**Crystals that contain selenium and their calculated band gap and formation energy**

For 12 crystals that contain selenium, the table gives the band gap and formation energy as obtained from PBEsol calculations carried out with GPAW 26.7.0. The mean atomic mass is simply obtained from the formula, whereas the other values come from the calculations.

| crystal | structure | band gap (eV) | mean atomic mass (u) | formation energy (eV/atom) |
|---|---|---|---|---|
| Sb2Se5 | Fdd2 | 1.016 | 91.20 | −0.04 |
| GeSnSb2Te3Se2 | Cm | 0.000 | 108.40 | −0.16 |
| Zn2HgSe3 | Immm | 0.000 | 94.71 | −0.29 |
| Ni3Se2 | R32 | 0.000 | 66.80 | −0.30 |
| CdCu2GeSe4 | I-42m | 0.000 | 78.50 | −0.32 |
| Ga4InAuSe8 | F-43m | 0.000 | 87.32 | −0.41 |
| AlGaIn2Se4 | Pm | 0.709 | 80.28 | −0.50 |
| Zn3SeS2 | P2/m | 0.000 | 56.54 | −0.50 |
| LiNiSeS | P3m1 | 0.000 | 44.17 | −0.65 |
| Li2Sb2Se3S | P1 | 0.000 | 65.80 | −0.67 |
| TiSe2 | P4_2/nmc | 0.000 | 68.60 | −0.79 |
| Mg3Zn6Cd3Se4S8 | Cm | 1.371 | 57.28 | −0.85 |

The formation energy ranges from −0.85 eV/atom for Mg3Zn6Cd3Se4S8 to −0.04 eV/atom for Sb2Se5. On the whole, the mean atomic mass is higher where the formation energy is higher. An exception is found in Zn3SeS2 and TiSe2, where the crystal with the higher formation energy, Zn3SeS2 (−0.50 eV/atom against −0.79 eV/atom), has the lower mean atomic mass, 56.54 u against 68.60 u. A further exception is found for Ni3Se2 and AlGaIn2Se4. The formation energy of Ni3Se2 is higher (−0.30 eV/atom against −0.50 eV/atom), yet its mean atomic mass is lower (66.80 u against 80.28 u). If we separate the 4 crystals that contain sulfur from the others, their mean formation energy is −0.67 eV/atom against −0.35 eV/atom.